## Calculated band gaps for crystals that contain selenium

This table gives the band gaps of 8 crystals that contain selenium. The values are results of calculations with LAK in VASP. Each structure had first been relaxed with a different method, r2SCAN. One column differs in kind. The mean atomic mass follows from the formula and is not a calculated result.

| crystal | structure | mean atomic mass (u) | band gap (eV) |
|---|---|---|---|
| V2SeS | Imm2 | 53.23 | 0.0 |
| Sc2Se3 | R-3m | 65.37 | 0.0 |
| HgPt2Se3 | P-3m1 | 137.94 | 0.0 |
| Hg7Se3S4 | R3m | 126.38 | 0.0 |
| ZnHgSe2 | Cm | 105.98 | 0.7 |
| Pb4SeS3 | Pmmm | 125.49 | 1.0 |
| MgCd2Te2Se | Cm | 97.22 | 1.8 |
| Zn4Te3Se | P-4m2 | 90.41 | 1.9 |

The table gives no sign of a clear link between the band gap and the mean atomic mass. On average, the band gap is 0.2 eV for the 3 crystals that contain mercury, and 0.9 eV for the rest.